Shear modulus, volume per atom and maximum zone-centre phonon frequency without LO shift for a set of crystals that contain hafnium

Listed here are shear modulus, volume per atom and maximum zone-centre phonon frequency without LO shift for 16 crystals that contain hafnium. They were obtained from calculations with SevenNet at the SevenNet-0+D3(BJ) level.

| crystal | structure | shear modulus (GPa) | volume per atom (Å³) | max. phonon at Γ, no LO shift (cm⁻¹) |
|---|---|---|---|---|
| HfSnSe2S2 | P2/m | 17 | 23.04 | 278.88 |
| Hf5SiN8 | F-43m | 93 | 12.20 | 825.55 |
| HfSiSn2O8 | C2/m | 98 | 11.17 | 776.08 |
| HfSiN2O | Cc | 46 | 15.14 | 985.26 |
| Sr2HfSnO6 | C2/m | 71 | 13.59 | 761.02 |
| HfSn3SeS7 | P3m1 | 19 | 22.42 | 332.21 |
| HfSnSe2S2 | Pm | 18 | 23.04 | 292.03 |
| ZrHf2TiS8 | P2/m | 25 | 20.65 | 338.19 |
| Hf2SiSnO8 | Imm2 | 91 | 11.31 | 826.33 |
| ZrHfGe2O8 | I-4 | 83 | 10.52 | 740.14 |
| HfPtSnSe6 | P3m1 | 14 | 23.45 | 208.18 |
| HfPtSe4 | P2/m | 14 | 21.69 | 204.05 |
| Ba3Zr2HfO9 | P4/mmm | 94 | 14.97 | 735.10 |
| HfSi6C7 | R3m | 80 | 10.96 | 871.16 |
| ZrHf3Se8 | P-42m | 12 | 22.94 | 204.51 |
| Ba3ZrHf2O9 | P-3m1 | 98 | 14.78 | 777.87 |

The volume per atom of HfSiN2O (15.14 Å³) is close to that of Ba3Zr2HfO9 (14.97 Å³), while their shear moduli differ markedly: 46 GPa against 94 GPa. A larger volume per atom mostly goes with a lower shear modulus in this set. A counterexample is Ba3ZrHf2O9 against HfSi6C7: its volume per atom is larger (14.78 Å³ against 10.96 Å³), but its shear modulus of 98 GPa is higher than the 80 GPa of HfSi6C7. The mean shear modulus is 16 GPa over the 6 crystals that contain selenium and 78 GPa over all other entries.